A table of crystals of space group R-3m with their minimum direct gap, volume per atom and density

Let us work through a set of 11 crystals of space group R-3m. Their minimum direct gap, volume per atom and density were calculated with VASP at the PW91 level and are listed below.

| crystal | minimum direct gap (eV) | volume per atom (Å³) | density (g/cm³) |
|---|---|---|---|
| LiGaO2 | 3.963 | 9.2 | 4.9 |
| MgGeN2 | 2.672 | 9.7 | 5.3 |
| InAlN2 | 2.106 | 10.7 | 6.6 |
| InCuO2 | 0.620 | 14.2 | 6.1 |
| LaSb5O12 | 3.178 | 14.7 | 5.9 |
| SrCaO2 | 3.609 | 15.8 | 4.2 |
| MgZnSe2 | 0.622 | 20.2 | 5.1 |
| Cs2Al2SO3 | 3.565 | 20.9 | 4.0 |
| Cs2Ga2SO3 | 1.918 | 22.9 | 4.4 |
| KYS2 | 3.026 | 26.1 | 3.1 |
| Cs2Sc2SO3 | 3.011 | 27.7 | 3.3 |

The volume per atom ranges from 9.2 Å³ for LiGaO2 up to 27.7 Å³ for Cs2Sc2SO3. Here the two properties run against each other: where the volume per atom is larger, the density is usually lower.

Compare InCuO2 and LiGaO2. InCuO2 has the larger volume per atom, 14.2 Å³ against 9.2 Å³. But its density, 6.1 g/cm³, is higher than the 4.9 g/cm³ of LiGaO2. With a mean atomic mass of 52.59 u against 27.17 u for LiGaO2, the heavier atoms of InCuO2 make it the denser crystal, even though each atom has more room.